Scope: 8 crystals that contain bromine. Quantities: minimum direct gap and formation energy. Method: PBEsol, run in VASP 6.6.1.

```
crystal,structure,minimum direct gap (eV),formation energy (eV/atom)
Cs3LiIBrCl2,P4/mmm,3.44,-1.672
Na2InH4BrO4,P4/nmm,3.33,-1.376
Cs3InBr6,Fm-3m,2.83,-1.537
SrLi4Se2Br2,P4/mmm,2.56,-1.482
K2TeI3Br3,R3m,1.68,-1.033
Ag2BrCl,Amm2,1.38,-0.374
Tl2SnPbIBr5,Pmmm,0.46,-0.790
Cs2SnI3Br3,Fmm2,0.28,-1.264
```

The formation energy ranges from -1.672 eV/atom for Cs3LiIBrCl2 to -0.374 eV/atom for Ag2BrCl. The formation energy and the minimum direct gap tend to move in opposite directions. Where the formation energy is higher, the minimum direct gap is mostly smaller. Compare Ag2BrCl and Cs2SnI3Br3. The formation energy is -0.374 eV/atom for Ag2BrCl and -1.264 eV/atom for Cs2SnI3Br3, and the minimum direct gap is 1.38 eV for Ag2BrCl and 0.28 eV for Cs2SnI3Br3. The crystal with the higher formation energy thus has the larger minimum direct gap, against the tendency. Mean formation energy: -1.491 eV/atom for the 3 crystals that contain caesium, -1.011 eV/atom for the rest.